## Summary of calculated change in volume per atom and substitution energy in oxygen-doped crystals

Here we summarize PBEsol calculations in Quantum ESPRESSO of the change in volume per atom and substitution energy for 14 oxygen-doped crystals.

| crystal | crystal structure | defect | change in volume (%) | substitution energy (eV) |
|---|---|---|---|---|
| Al4As3P | R3m | O-doped, cell of 32 atoms | -1.940 | -1.4 |
| AgCl | R-3m | O-doped, +2.4% biaxial strain in the (111) plane, cell of 32 atoms | -1.486 | 1.4 |
| ScN | rock salt | O-doped, cell of 32 atoms | -0.364 | -3.1 |
| Ti4CN | I-4m2 | O-doped, cell of 30 atoms | -0.135 | -1.6 |
| ZrN | NiAs type | O-doped, cell of 36 atoms | -0.099 | -1.6 |
| NbN | WC type | O-doped, cell of 36 atoms | 0.115 | -1.0 |
| Ti2TaWN4 | P3m1 | O-doped, cell of 32 atoms | 0.185 | -0.5 |
| ZrHfTiN3 | P3m1 | O-doped, cell of 24 atoms | 0.264 | -1.3 |
| NbC | rock salt | O-doped, cell of 32 atoms | 0.296 | -3.1 |
| V3Ga3N8 | P-6 | O-doped, cell of 28 atoms | 0.296 | -2.3 |
| InN | wurtzite | O-doped, cell of 36 atoms | 0.571 | -2.4 |
| GaN | wurtzite | O-doped, −0.75% biaxial strain in the (0001) plane, cell of 36 atoms | 0.749 | -0.6 |
| CaN2 | I4/mmm | O-doped, cell of 24 atoms | 1.848 | -1.4 |
| VB2 | P6/mmm | O-doped, cell of 24 atoms | 2.373 | 2.2 |

Of all the crystals listed, O-doped VB2 has the largest change in volume per atom (2.373 %) and O-doped Al4As3P the smallest (-1.940 %). In this table there is no clear relation between the change in volume per atom and the substitution energy.

For the defect energies, the defects are neutral and atoms are exchanged with the pure elements.